**Calculated ionisation energy, band gap and electron affinity of films that contain cadmium**

For 6 films that contain cadmium, the table gives ionisation energy, band gap and electron affinity as calculated with PW91 in VASP 6.6.1. All structures had first been relaxed, using PBE.

```
crystal          crystal structure    film  ionisation energy (eV)  band gap (eV)  electron affinity (eV)
CdSO4(100)                  Pmn2_1  13.2 Å                   7.701            2.8                    4.91
CdS(110)               zinc blende   8.4 Å                   6.060            1.7                    4.39
ZnCdO2(11-20)                  R3m   6.9 Å                   5.799            0.9                    4.88
ZnCdTe2(11-20)                P3m1   9.0 Å                   5.461            1.7                    3.76
CaCd2As2(11-20)              P-3m1   6.7 Å                   4.450            0.2                    4.25
MgCdO2(110)                 P4/mmm   9.2 Å                   4.364            0.5                    3.87
```

Crystals with a higher ionisation energy mostly have a larger band gap as well. Compare ZnCdO2(11-20) with ZnCdTe2(11-20): ionisation energy 5.799 eV against 5.461 eV, band gap 0.9 eV against 1.7 eV. The ionisation energy of ZnCdO2(11-20) is higher, and still its band gap is smaller. The band gap is largest for CdSO4(100) and smallest for CaCd2As2(11-20), at 2.8 eV and 0.2 eV.